Calculated density, isotopically pure lattice thermal conductivity at 300 K and volume per atom for crystals that contain arsenic

For each of 7 crystals that contain arsenic, the table gives the density, isotopically pure lattice thermal conductivity at 300 K and volume per atom as calculated with PBEsol in the unnamed plane-wave code.

```
crystal      structure  density (g/cm³)  lattice thermal conductivity at 300 K, single isotopes (W/(m K))  volume per atom (Å³)
GaAl3As4         P-43m              4.1                                                              39.0                  22.8
Ga3AlAs4          Amm2              4.9                                                              29.2                  22.7
Ga2In2AsP3        Pmm2              4.8                                                              26.1                  23.3
GaInAsP         Pmc2_1              5.0                                                              22.5                  23.9
ZnSnAs2          P-4m2              5.5                                                              18.7                  25.0
GaInSbAs        Pmc2_1              5.6                                                               9.8                  28.3
AlIn5Sb3As3       P3m1              5.4                                                               6.8                  30.4
```

- Where the isotopically pure lattice thermal conductivity at 300 K is higher, the volume per atom is mostly smaller.
- Compare GaAl3As4 with Ga3AlAs4: the isotopically pure lattice thermal conductivity at 300 K is 39.0 W/(m K) against 29.2 W/(m K), so higher for GaAl3As4, while the volume per atom of GaAl3As4 is larger, 22.8 Å³ against 22.7 Å³.
- The isotopically pure lattice thermal conductivity at 300 K of GaAl3As4 is the highest in the table, at 39.0 W/(m K), and that of AlIn5Sb3As3 the lowest, at 6.8 W/(m K).